Maximum shift of a host atom and defect formation energy of zinc vacancies

We have now calculated the maximum shift of a host atom and defect formation energy for 14 zinc vacancies, using r2SCAN in VASP, and the results are collected in the table.

```
crystal	crystal structure	defect	max. shift of a host atom (Å)	defect formation energy (eV)
ZnGa2O4	spinel	Zn vacancy, cell of 27 atoms	0.123	6.92
Ba2ZnWO6	Fm-3m	Zn vacancy, cell of 39 atoms	0.066	6.64
Mg2Zn2CdO5	Cm	Zn vacancy (site 1 of 2), cell of 29 atoms	0.289	6.42
ZnCO3	R-3c	Zn vacancy, cell of 39 atoms	0.171	6.25
MgZn5O6	C222	Zn vacancy (site 3 of 3), cell of 23 atoms	0.274	6.02
Mg4ZnO5	R-3m	Zn vacancy, cell of 39 atoms	0.100	5.99
Na2Zn2O3	P2_1/c	Zn vacancy, cell of 27 atoms	0.594	5.20
ZnS	P6_3mc	Zn vacancy (site 1 of 3), cell of 35 atoms	0.082	4.62
Zn3BeS4	R3m	Zn vacancy (site 2 of 3), cell of 31 atoms	0.083	4.41
ZnO	rock salt	Zn vacancy, cell of 31 atoms	0.150	4.38
Zn5CdSe3S3	P3m1	Zn vacancy (site 3 of 5), cell of 35 atoms	0.099	4.34
ZnBeSe2	R3m	Zn vacancy, cell of 27 atoms	0.200	3.48
SrZn2P2	P-3m1	Zn vacancy, cell of 29 atoms	0.148	2.72
Zn3SiGe2N6	C2/m	Zn vacancy (site 2 of 2), cell of 35 atoms	0.112	2.37
```

Of the crystals in the table, the Zn vacancy in Na2Zn2O3 has the largest maximum shift of a host atom, at 0.594 Å, and the Zn vacancy in Ba2ZnWO6 the smallest, at 0.066 Å. We see no clear relation between the maximum shift of a host atom and the defect formation energy in this table. For these defects, which are neutral, the energies assume atoms are exchanged with the pure elements.